The following table contains the electron affinity, ionisation energy and band gap of 15 films with (110) faces. None of the values are measured. They were obtained from calculations with RPBE in GPAW. The atomic positions and cell shapes were optimized in advance with another method, PBE.

\begin{tabular}{lrrrrr}
\hline
crystal & crystal structure & film & electron affinity (eV) & ionisation energy (eV) & band gap (eV) \\
\hline
HgSe(110) & zinc blende & 11.1 Å & 4.8 & 5.193 & 0.4 \\
ZrSnSe4(110) & Imma & 5.4 Å & 4.7 & 5.373 & 0.7 \\
BN(110) & zinc blende & 11.5 Å & 4.0 & 6.532 & 2.5 \\
ZrTiO4(110) & Pmc2\_1 & 7.2 Å & 4.0 & 7.303 & 3.3 \\
AlCuTe2(110) & I-42d & 10.8 Å & 4.0 & 4.956 & 1.0 \\
Si(110) & Ia-3 & 9.4 Å, H-capped & 3.9 & 4.472 & 0.5 \\
SiGeO4(110) & C222\_1 & 10.2 Å & 3.9 & 7.989 & 4.1 \\
SnPbTe2(110) & P4/mmm & 16.2 Å & 3.7 & 4.063 & 0.4 \\
ZnS(110) & zinc blende & 9.6 Å & 3.5 & 6.025 & 2.5 \\
AlAs(110) & zinc blende & 4.1 Å & 3.4 & 5.415 & 2.0 \\
NaAgO(110) & half-Heusler & 6.0 Å & 3.2 & 3.734 & 0.5 \\
SiSn(110) & zinc blende & 8.6 Å, H-capped & 3.2 & 4.488 & 1.3 \\
BeS(110) & zinc blende & 5.2 Å & 2.3 & 6.255 & 3.9 \\
SiC(110) & zinc blende & 4.7 Å, H-capped & 2.3 & 5.101 & 2.9 \\
CsKF2(110) & P4/mmm & 11.7 Å & 0.8 & 5.101 & 4.3 \\
\hline
\end{tabular}

- Although HgSe(110) and SiC(110) are almost equal in ionisation energy, at 5.193 eV and 5.101 eV, their band gap differs markedly: 0.4 eV against 2.9 eV.
- A higher ionisation energy usually goes together with a larger band gap in this table.
- Not every pair follows this rule. With 6.532 eV against 5.101 eV, BN(110) has a higher ionisation energy than CsKF2(110), but its band gap is smaller: 2.5 eV compared with 4.3 eV.